Each row of the table is one of 9 point defects in crystals that contain manganese. The columns hold maximum atomic spin moment, defect formation energy and density of states near the Fermi level. These were obtained from calculations with PBEsol in VASP.

```
crystal      crystal structure                                                      defect  max. spin moment of an atom (μB)  defect formation energy (eV)  DOS within 0.4 eV of the Fermi level (states/eV per atom)
LiMg6MnO8               P4/mmm         O vacancy (next to 4 Mg and 2 Mn), cell of 31 atoms                              3.71                         5.062                                                      0.045
MnCrO4                    Cmmm         O vacancy (next to 2 Cr and 1 Mn), cell of 23 atoms                              3.15                         3.233                                                      0.420
MnCoSb6                   C2/m                  Sb vacancy (site 1 of 4), cell of 31 atoms                              3.25                         2.575                                                      0.524
MnCuSb                   I-4m2                         Mn-on-Sb antisite, cell of 24 atoms                              3.84                         2.062                                                      0.476
MnAl2Ni                 P4/mmm                         Mn-on-Ni antisite, cell of 32 atoms                              2.19                         1.132                                                      0.654
Mn3Ni2PtSb3               P3m1                 Mn vacancy (next to 4 Ni), cell of 35 atoms                              3.60                         0.612                                                      0.350
MnGa                    P4/mmm                         Ga-on-Mn antisite, cell of 32 atoms                              2.59                         0.440                                                      0.531
Mn2Cu2SbAs                P4mm  Mn vacancy (next to 1 As, 4 Cu and 4 Sb), cell of 23 atoms                              3.56                        -0.861                                                      0.563
Mg3MnZn2O6                P3m1           Mg-on-Zn antisite (site 2 of 2), cell of 36 atoms                              4.32                        -2.456                                                      0.041
```

Of all crystals in the table, the Mg-on-Zn antisite in Mg3MnZn2O6 has the largest maximum atomic spin moment, with 4.32 μB. The Mn-on-Ni antisite in MnAl2Ni has the smallest, with 2.19 μB. As a rule, the maximum atomic spin moment is smaller in crystals whose density of states near the Fermi level is higher.

The tendency does not hold for every pair. For the Mn-on-Sb antisite in MnCuSb, the density of states near the Fermi level is higher than for the Mn vacancy in Mn3Ni2PtSb3 (0.476 states/eV per atom and 0.350 states/eV per atom), but the maximum atomic spin moment is larger (3.84 μB and 3.60 μB). The comparison of the Mn vacancy in Mn2Cu2SbAs with the O vacancy in MnCrO4 gives another exception. The Mn vacancy in Mn2Cu2SbAs reaches the higher density of states near the Fermi level of the two, with 0.563 states/eV per atom for the Mn vacancy in Mn2Cu2SbAs and 0.420 states/eV per atom for the O vacancy in MnCrO4. For maximum atomic spin moment, the value of the Mn vacancy in Mn2Cu2SbAs is larger, with 3.56 μB for the Mn vacancy in Mn2Cu2SbAs and 3.15 μB for the O vacancy in MnCrO4. The workflow treats the defects as neutral. The reference for exchanged atoms is the pure elements.